### Lattice parameter a and density of crystals of space group I-42d that contain arsenic

Here are 17 crystals of space group I-42d that contain arsenic. We calculated their lattice parameter a and density with PET-OMat-S, using UPET. Everything is calculated except the mean atomic mass. That one you read off the formula.

| crystal | mean atomic mass (u) | a (Å) | density (g/cm³) |
|---|---|---|---|
| In2AsN | 80 | 5.652 | 6.1 |
| In2SbAs | 107 | 6.419 | 5.4 |
| CdSnAs2 | 95 | 6.235 | 5.3 |
| ZnSnAs2 | 83 | 5.935 | 5.3 |
| CdGeAs2 | 84 | 6.073 | 5.3 |
| MgHfAs2 | 88 | 6.100 | 5.2 |
| ZnGeAs2 | 72 | 5.753 | 5.1 |
| CdSiAs2 | 73 | 5.981 | 4.9 |
| BeGeAs2 | 58 | 5.441 | 4.7 |
| AlInAs2 | 73 | 5.956 | 4.6 |
| Ga2AsP | 61 | 5.629 | 4.6 |
| ZnSiAs2 | 61 | 5.669 | 4.5 |
| GaAlAs2 | 62 | 5.740 | 4.3 |
| MgSnAs2 | 73 | 6.155 | 4.2 |
| BeSiAs2 | 47 | 5.370 | 4.0 |
| MgGeAs2 | 62 | 6.020 | 4.0 |
| MgSiAs2 | 51 | 5.953 | 3.5 |

Now compare the mean atomic mass with the lattice parameter a. A higher mean atomic mass mostly comes with a larger lattice parameter a. Here's an exception. The mean atomic mass of In2AsN, 80 u, is higher than the 62 u of MgGeAs2. Even so, the lattice parameter a of In2AsN is smaller: 5.652 Å, where MgGeAs2 has 6.020 Å. Follow one element down its group: MgSiAs2 5.953 Å, MgGeAs2 6.020 Å, MgSnAs2 6.155 Å. The lattice parameter a increases at every step.